### A comparison of formation energy and mean nearest-neighbour distance across crystals that contain magnesium

For 10 crystals that contain magnesium, the formation energy and mean nearest-neighbour distance were calculated with PBEsol+D3(BJ) using SIESTA, and the results are gathered in the following table.

| crystal | structure | formation energy (eV/atom) | mean nearest-neighbour distance (Å) |
|---|---|---|---|
| MgCO3 | R-3c | -2.25 | 1.4563 |
| MgSnO3 | R32 | -2.22 | 2.0502 |
| Mg4ZnO5 | Immm | -2.69 | 2.0958 |
| MgO | rock salt | -2.95 | 2.1008 |
| MgZnIn4S8 | F-43m | -0.86 | 2.4618 |
| MgZnSe2 | P6_3mc | -0.84 | 2.4726 |
| Mg2SeS | P3m1 | -1.35 | 2.4832 |
| Na2MgSeS | I2_12_12_1 | -1.17 | 2.6332 |
| MgCdTe2 | P3m1 | -0.47 | 2.7717 |
| MgCd2Te3 | Pm | -0.39 | 2.7765 |

Within this set, MgCd2Te3 has the largest mean nearest-neighbour distance, at 2.7765 Å, whereas MgCO3 has the smallest mean nearest-neighbour distance, at 1.4563 Å. On the whole, crystals with a larger mean nearest-neighbour distance also tend to have a higher formation energy, although the tendency is not without exceptions. The comparison between MgO and MgCO3 does not fit this picture. The mean nearest-neighbour distance of MgO is 2.1008 Å, larger than the 1.4563 Å of MgCO3, but the formation energy of MgO is lower, at -2.95 eV/atom compared with -2.25 eV/atom.